Crystals that contain silicon: mean nearest-neighbour distance, Debye temperature, Poisson's ratio and shear modulus

The table lists the mean nearest-neighbour distance, Debye temperature, Poisson's ratio and shear modulus of 14 crystals that contain silicon, all calculated with MACE-MPA-0 in MACE.

```
crystal,mean nearest-neighbour distance (Å),elastic Debye temperature (K),Poisson's ratio,shear modulus (GPa)
PdPtIr2Si2Ge2 (Pm),2.44,320,0.3274,67.9
SiO2 (P3_221),1.63,565,0.0702,42.4
ZrNi6Si6 (P6/mmm),2.39,589,0.2538,107.5
ZrTaSi2 (R-3m),2.59,402,0.2496,76.9
NiPdSi2 (Pm),2.35,432,0.3136,65.0
NbWSi4 (Cmmm),2.64,631,0.2294,164.0
TaWSi2 (Pmc2_1),2.49,351,0.3372,78.9
TaWSi2Ge2 (Amm2),2.67,474,0.2184,132.3
Si6SnC (Pm),2.17,440,0.2708,40.7
SiPbO3 (cubic perovskite),2.04,425,0.2959,69.8
HfSiGeN4 (Pm),1.82,316,0.4041,29.4
NbWSi2 (Pmc2_1),2.50,376,0.3459,71.0
ZrHfSi2S8 (I-4m2),2.21,330,0.3258,28.5
ScSiO (R-3m),2.20,499,0.2281,45.9
```

The highest Poisson's ratio belongs to HfSiGeN4 (0.4041) and the lowest to SiO2 (0.0702). On the whole, the Poisson's ratio is lower where the Debye temperature is higher.

The tendency fails for ZrNi6Si6 relative to TaWSi2Ge2: the Debye temperature is higher for ZrNi6Si6 (589 K, as against 474 K), whereas the Poisson's ratio is higher (0.2538, as against 0.2184). Averaged over the 3 crystals that contain oxygen, the Poisson's ratio is 0.1981, against 0.2978 for the others.